## Calculated minimum direct gap, surface energy and mean nearest-neighbour distance of films that contain palladium

This table lists 7 films that contain palladium together with their minimum direct gap, surface energy and mean nearest-neighbour distance, each computed with PBEsol as implemented in Quantum ESPRESSO 7.5.

| crystal | crystal structure | film | minimum direct gap (eV) | surface energy (J/m²) | mean nearest-neighbour distance (Å) |
|---|---|---|---|---|---|
| TiPdSi2(010) | Pmc2_1 | 4.8 Å | 0.2 | 1.446 | 2.41 |
| PdPtTe2(11-20) | R3m | 4.0 Å | 0.4 | 0.636 | 2.55 |
| Na2PdC2(11-20) | P-3m1 | 6.7 Å | 0.5 | 0.460 | 1.90 |
| Sr2PdO3(010) | Immm | 4.0 Å | 0.6 | 1.031 | 2.13 |
| PdSeS(010) | P2_1/c | 5.7 Å | 0.8 | 0.421 | 2.26 |
| Rb2PdC2(11-20) | P-3m1 | 8.0 Å | 1.0 | 0.354 | 2.08 |
| PdAs2O6(11-20) | P-31m | 4.9 Å | 1.7 | 0.467 | 1.80 |

The minimum direct gap and the mean nearest-neighbour distance broadly move in opposite directions: where the former is larger, the latter is usually smaller. Comparing PdSeS(010) with Na2PdC2(11-20) illustrates a departure from the trend. With a minimum direct gap of 0.8 eV against 0.5 eV, PdSeS(010) might be expected to follow the pattern, yet its mean nearest-neighbour distance of 2.26 Å is larger than the 1.90 Å found for Na2PdC2(11-20). PdAs2O6(11-20) shows the largest minimum direct gap of the set (1.7 eV). At the other end lies TiPdSi2(010), with 0.2 eV.